Calculated volume per atom, minimum direct gap and formation energy: crystals of two elements

The following 9 crystals of two elements are listed with their volume per atom, minimum direct gap and formation energy, as calculated in VASP with LDA.

```
crystal	structure	volume per atom (Å³)	minimum direct gap (eV)	formation energy (eV/atom)
GaSe	R3m	23.368	0.772	-0.5433
SiGe3	P-4m2	21.828	0.591	0.0129
WSe2	P6_3/mmc	19.604	1.614	-0.6037
La2O3	R-3	17.995	3.659	-3.6768
ThO2	rutile	16.701	4.112	-4.0584
SrO	rock salt	16.378	3.123	-3.1238
SiO2	P3_221	12.320	6.050	-3.1490
ZrO2	Pca2_1	11.007	3.958	-3.8827
BN	rock salt	5.194	5.816	0.1064
```

In most cases, the larger the minimum direct gap, the smaller the volume per atom. GaSe and SiGe3 depart from this. The minimum direct gap of GaSe is larger (0.772 eV against 0.591 eV), but its volume per atom is larger (23.368 Å³ against 21.828 Å³). The volume per atom of GaSe, 23.368 Å³, is the largest in the table. That of BN, 5.194 Å³, is the smallest.